**Computed heat capacity at 300 K, transverse speed of sound and minimum optical phonon frequency of crystals of space group Immm**

PBEsol calculations with VASP were performed for 11 crystals of space group Immm, and the resulting heat capacity at 300 K, transverse speed of sound and minimum optical phonon frequency are given in the table.

```
crystal  isobaric heat capacity at 300 K (J/(K·mol of atoms))  transverse speed of sound (km/s)  min. optical phonon at Γ (cm⁻¹)
SiSn3O8                                                 18.07                             3.756                             98.8
TiTa2C3                                                 18.29                             4.430                            144.8
Hf3SiO8                                                 18.44                             3.555                             48.9
Hf3GeO8                                                 19.04                             3.469                             47.6
Hf3SnO8                                                 19.25                             3.390                             57.6
NiW2B2                                                  19.85                             3.773                            160.1
CoW2B2                                                  19.92                             3.917                            171.2
NaO                                                     22.09                             3.235                            192.5
Ba2CuO3                                                 22.93                             2.531                             88.1
Mg5Se4S                                                 23.93                             3.412                             88.5
NiCu2                                                   24.10                             2.756                            166.1
```

The upper end of the transverse speed of sound range is occupied by TiTa2C3 (4.430 km/s) and the lower end by Ba2CuO3 (2.531 km/s). As a general tendency, crystals whose transverse speed of sound is higher have a lower heat capacity at 300 K. An exception is provided by CoW2B2 and Hf3SiO8: CoW2B2 has the higher transverse speed of sound (3.917 km/s against 3.555 km/s), yet its heat capacity at 300 K is higher (19.92 J/(K·mol of atoms) against 18.44 J/(K·mol of atoms)). Hf3GeO8 and Mg5Se4S have nearly the same transverse speed of sound (3.469 km/s and 3.412 km/s) but clearly different heat capacities at 300 K (19.04 J/(K·mol of atoms) and 23.93 J/(K·mol of atoms)). For the series Hf3SiO8 3.555 km/s, Hf3GeO8 3.469 km/s, Hf3SnO8 3.390 km/s, obtained by moving one element down its group, each step is accompanied by a decrease in transverse speed of sound.